Using UPET at the PET-OMAD-S level, we calculated the Young's modulus and mean nearest-neighbour distance of 14 crystals that contain barium. The values are listed below.

| crystal | structure | Young's modulus (GPa) | mean nearest-neighbour distance (Å) |
|---|---|---|---|
| Ba2Hg | I4/mmm | 29.51 | 3.51 |
| Ba3GeSe4 | P4/mmm | 54.37 | 3.04 |
| Ba3PbO | Pm-3m | 59.40 | 2.94 |
| BaAuAs | P6_3/mmc | 78.83 | 2.89 |
| BaNaAl8 | Cmmm | 64.20 | 2.80 |
| BaAgTeF | P4/nmm | 42.00 | 2.76 |
| BaSi2 | P4_332 | 81.97 | 2.74 |
| Ba3Sc2S6 | I4/mmm | 61.91 | 2.62 |
| BaSr3O4 | Pm-3m | 125.63 | 2.62 |
| BaHf2W2S6 | P4/mmm | 124.01 | 2.51 |
| BaS3 | P-42_1m | 59.55 | 2.36 |
| Ba3Al3Si2GeH3 | R3 | 87.50 | 2.14 |
| Ba2TaGaO6 | P4/mmm | 240.24 | 2.14 |
| Ba2ZnWO6 | Fm-3m | 153.01 | 2.14 |

On the whole, the Young's modulus is lower where the mean nearest-neighbour distance is larger. The trend does not hold everywhere. Compare BaSi2 and BaS3, with a mean nearest-neighbour distance of 2.74 Å and 2.36 Å respectively. Although BaSi2 has the larger mean nearest-neighbour distance, its Young's modulus of 81.97 GPa is higher than the 59.55 GPa found for BaS3.